**Density of states near the Fermi level and work function of films that contain silver**

What follows are the calculated density of states near the Fermi level and work function of 18 films that contain silver. The method was PBE, and the program was Quantum ESPRESSO.

| crystal | crystal structure | film | DOS within 0.2 eV of the Fermi level (states/eV per atom) | work function (eV) |
|---|---|---|---|---|
| Ag3O4(010) | P2_1/c | 9.3 Å | 0.655 | 6.16 |
| LiNi2AgP2(100) | – | 8 Å, Ag at the surface | 0.678 | 4.93 |
| AgAu2(0001) | – | 7 Å, Au at the surface | 0.304 | 4.91 |
| AlAgRhRu(110) | F-43m | 4.4 Å | 1.807 | 4.69 |
| AgW2(010) | Fmmm | 11.1 Å | 0.743 | 4.69 |
| Zn3Ag2(10-10) | – | 12 Å, Ag at the surface | 0.290 | 4.65 |
| Al2CuAgPt(001) | – | 9 Å, Pt at the surface | 0.412 | 4.60 |
| AgAu(11-20) | WC type | 5.8 Å | 0.370 | 4.57 |
| LiAg3Pd2H4(010) | Amm2 | 4.6 Å | 0.139 | 4.50 |
| InAg3(111) | Cu3Au type | 7.3 Å | 0.457 | 4.38 |
| AlNiAg(110) | I4mm | 4.2 Å | 0.586 | 4.36 |
| AlAg(111) | – | 10 Å, Al at the surface | 0.399 | 4.23 |
| In2Ag(10-11) | P-3m1 | 8.1 Å | 0.337 | 3.94 |
| AgPb(110) | – | 13 Å, Ag at the surface | 0.410 | 3.91 |
| SrAg2Hg(001) | Cmcm | 7.5 Å | 0.554 | 3.61 |
| Hf2Ag(100) | I4/mmm | 8.0 Å | 1.003 | 3.48 |
| La3Ga4Ag2(10-11) | – | 9 Å, Ag at the surface | 0.852 | 3.44 |
| Li2AgP(0001) | P6_3/mmc | 11.5 Å | 0.070 | 2.07 |

There is no clear link between the work function and the density of states near the Fermi level in these crystals. Ag3O4(010) has the largest work function in the table. The smallest belongs to Li2AgP(0001). A similar work function does not guarantee a similar density of states near the Fermi level. AlAgRhRu(110) and Al2CuAgPt(001) show this, with work function values of 4.69 eV and 4.60 eV but density of states near the Fermi level values of 1.807 states/eV per atom and 0.412 states/eV per atom.